We calculated density and effective hole mass for 9 crystals that contain antimony with r2SCAN+D3(BJ)-ATM. The unnamed code was used for all runs. The results are listed below.

```
crystal              density (g/cm³)  hole mass (mₑ)
GaAlSb2 (P3m1)                   4.9            0.14
Bi2Sb2Te3Se3 (Cm)                6.8            0.27
AlGaIn2Sb3As (Cm)                5.3            0.09
Al3Sb2As (P3m1)                  4.1            0.28
Zn3Ga3Sb2AsS3 (Cm)               4.9            0.17
Zn3Ga3SbAs2S3 (Cm)               4.9            0.19
Al5SbAs4 (Imm2)                  3.9            0.34
Zn3Al3SbAs2Se3 (Cm)              4.6            0.27
Zn3Al3Sb2AsSe3 (Cm)              4.7            0.27
```

- Crystals with a larger effective hole mass mostly have a lower density.
- Compare Bi2Sb2Te3Se3 with GaAlSb2. The effective hole mass is 0.27 mₑ for Bi2Sb2Te3Se3 and 0.14 mₑ for GaAlSb2. The density is 6.8 g/cm³ for Bi2Sb2Te3Se3 and 4.9 g/cm³ for GaAlSb2, so Bi2Sb2Te3Se3 has the higher density despite its larger effective hole mass.
- For Bi2Sb2Te3Se3 the density is 6.8 g/cm³, the highest value here. For Al5SbAs4 it is 3.9 g/cm³, the lowest value.
- The mean density is 4.6 g/cm³ for crystals that contain aluminium, of which there are 6. For the rest it is 5.5 g/cm³.